## Poisson's ratio, Young's modulus and transverse speed of sound of crystals that contain niobium

Calculations with SevenNet-0 in SevenNet 0.13.0 were carried out for 16 crystals that contain niobium, and the resulting Poisson's ratio, Young's modulus and transverse speed of sound are collected in the table.

| crystal | Poisson's ratio | Young's modulus (GPa) | transverse speed of sound (km/s) |
|---|---|---|---|
| Sr4TaNbAl2O12 (I4/mmm) | 0.249 | 250.14 | 4.151 |
| NbSb2O7F (Cmmm) | 0.276 | 257.34 | 4.247 |
| Hf2Ti2NbC3N2 (Imm2) | 0.283 | 358.57 | 3.928 |
| Hf2Ti2NbC2N3 (Imm2) | 0.297 | 337.80 | 3.763 |
| Nb3Mo2CN4 (Amm2) | 0.311 | 335.79 | 3.944 |
| Nb2VSnO8 (Imm2) | 0.320 | 156.21 | 3.288 |
| YNbO4 (C2/c) | 0.328 | 134.95 | 3.091 |
| CsNbSe3 (cubic perovskite) | 0.328 | 58.77 | 2.020 |
| Sr2ZrNbO6 (C2/m) | 0.332 | 150.73 | 3.232 |
| Nb4AsP3 (C2) | 0.334 | 165.84 | 3.044 |
| TaNbWP3 (Amm2) | 0.347 | 181.77 | 2.614 |
| NbSiC2 (P-4m2) | 0.360 | 135.73 | 3.204 |
| TiNbCo4 (Pmma) | 0.368 | 147.56 | 2.548 |
| NbCo10Mo (R-3) | 0.373 | 147.35 | 2.412 |
| NbN (wurtzite) | 0.407 | 112.80 | 2.461 |
| TiNb3Ru4 (P4/mmm) | 0.450 | 69.70 | 1.582 |

Transverse speed of sound and Poisson's ratio run roughly against each other: the crystals with a higher transverse speed of sound mostly have a lower Poisson's ratio. An exception is found for NbSiC2 and CsNbSe3: NbSiC2 has the higher transverse speed of sound of the two (3.204 km/s against 2.020 km/s), yet its Poisson's ratio is higher (0.360 against 0.328).

The 5 crystals that contain oxygen have a mean Poisson's ratio of 0.301. For the remaining crystals it is 0.351. The lowest Poisson's ratio is obtained for Sr4TaNbAl2O12 (0.249) and the highest Poisson's ratio for TiNb3Ru4 (0.450).

Whether each of these crystals can be made is not settled by calculations like these, and some exist only on paper.